Here we have 17 germanium-doped crystals, and the table gives their distance to the site's neighbours, gap between filled and empty levels, maximum atomic spin moment and substitution energy as we calculate them with r2SCAN in the unnamed plane-wave code.

| crystal | crystal structure | defect | mean distance to neighbours (Å) | gap between filled and empty levels (eV) | max. spin moment of an atom (μB) | substitution energy (eV) |
|---|---|---|---|---|---|---|
| AlAgTe2 | I-42d | Ge-doped, cell of 40 atoms | 2.7572 | 0.05 | 0.11 | 1.97 |
| LaNbO4 | I4_1/a | Ge-doped, cell of 48 atoms | 1.7782 | 0.00 | 0.15 | 6.44 |
| AlN | wurtzite | Ge-doped, +2.4% biaxial strain in the (0001) plane, cell of 72 atoms | 2.0457 | 0.23 | 0.15 | 5.17 |
| LaAsO4 | I4_1/a | Ge-doped, cell of 24 atoms | 1.7628 | 0.00 | 0.17 | 1.38 |
| InBiO3 | R3c | Ge-doped, cell of 40 atoms | 2.2963 | 1.21 | 0.19 | 1.07 |
| Al3GaIn2N6 | P3m1 | Ge-doped, cell of 36 atoms | 2.4168 | 0.00 | 0.21 | 5.10 |
| NaNO3 | R-3c | Ge-doped, cell of 30 atoms | 1.6882 | 0.13 | 0.22 | -0.28 |
| Al3GaO6 | R3 | Ge-doped, cell of 40 atoms | 2.0759 | 0.55 | 0.22 | 3.53 |
| Sc2InN3 | Immm | Ge-doped, cell of 30 atoms | 2.5302 | 0.08 | 0.22 | 6.22 |
| MgSiN2 | Pna2_1 | Ge-doped, cell of 32 atoms | 2.2177 | 0.73 | 0.23 | 7.06 |
| MgAl2O4 | spinel | Ge-doped, cell of 56 atoms | 2.0664 | 0.45 | 0.29 | 6.59 |
| Ca2NCl | R-3m | Ge-doped, cell of 28 atoms | 2.7762 | 0.36 | 0.32 | 3.78 |
| CsPH2O4 | P2_1/m | Ge-doped, cell of 32 atoms | 1.7484 | 0.38 | 0.34 | 4.77 |
| MoBi6O12 | R-3 | Ge-doped, cell of 57 atoms | 2.4424 | 0.62 | 0.50 | -0.16 |
| TaNO | C2/m | Ge-doped, cell of 36 atoms | 2.0204 | 0.76 | 0.54 | 6.35 |
| BaTiO3 | R3m | Ge-doped, cell of 35 atoms | 2.4358 | 1.10 | 0.66 | 9.69 |
| Ta2O5 | C2/c | Ge-doped, cell of 28 atoms | 1.9050 | 0.73 | 0.71 | 7.31 |

Of all these crystals, Ge-doped AlAgTe2 shows the smallest maximum atomic spin moment at 0.11 μB, while Ge-doped Ta2O5 reaches 0.71 μB, the largest maximum atomic spin moment here. The table shows a clear tendency. Crystals whose maximum atomic spin moment is larger mostly have a gap between filled and empty levels that is larger too. Ge-doped CsPH2O4 breaks this: its maximum atomic spin moment is 0.34 μB against 0.19 μB for Ge-doped InBiO3, so it has the larger maximum atomic spin moment, yet its gap between filled and empty levels of 0.38 eV is smaller than the 1.21 eV of Ge-doped InBiO3. Each defect is neutral, and we count its energy with atoms going to or coming from the pure elements.